Elastic constant C44, Debye temperature, elastic constant C12 and shear modulus of crystals of space group P6_3/mmc that contain silicon: calculated values

For 11 crystals of space group P6_3/mmc that contain silicon, the elastic constant C44, Debye temperature, elastic constant C12 and shear modulus were calculated with the unnamed code at the PBEsol level. The results are given in the table.

| crystal | C44 (GPa) | elastic Debye temperature (K) | C12 (GPa) | shear modulus (GPa) |
|---|---|---|---|---|
| Ta4SiC3 | 235.53 | 495.9 | 192.44 | 159.4 |
| V4SiC3 | 197.80 | 823.9 | 162.63 | 161.2 |
| Ta3SiC2 | 196.19 | 427.8 | 206.10 | 116.8 |
| Ti3SiC2 | 167.27 | 826.0 | 94.58 | 150.6 |
| Ti2SiN | 165.78 | 735.3 | 114.15 | 124.0 |
| HfTiSi | 86.74 | 408.9 | 108.55 | 85.0 |
| MnAl2Si | 85.27 | 638.2 | 139.37 | 88.9 |
| MgHfSi | 75.04 | 352.9 | 84.19 | 55.9 |
| LaZnSi | 63.76 | 379.1 | 44.85 | 61.2 |
| Mn3Si | 52.31 | 444.4 | 170.75 | 63.5 |
| LiLaSi | 47.56 | 367.4 | 27.79 | 42.6 |

The highest shear modulus in the table is found for V4SiC3 (161.2 GPa), and the lowest for LiLaSi (42.6 GPa). The elastic constant C44 and the shear modulus are found to rise together in most cases. A departure from this tendency is seen for MgHfSi and Mn3Si. Although the elastic constant C44 of MgHfSi (75.04 GPa) is higher than that of Mn3Si (52.31 GPa), its shear modulus is lower, at 55.9 GPa against 63.5 GPa. A mean shear modulus of 147.0 GPa is obtained for the 4 crystals that contain carbon, compared with 74.4 GPa for the rest.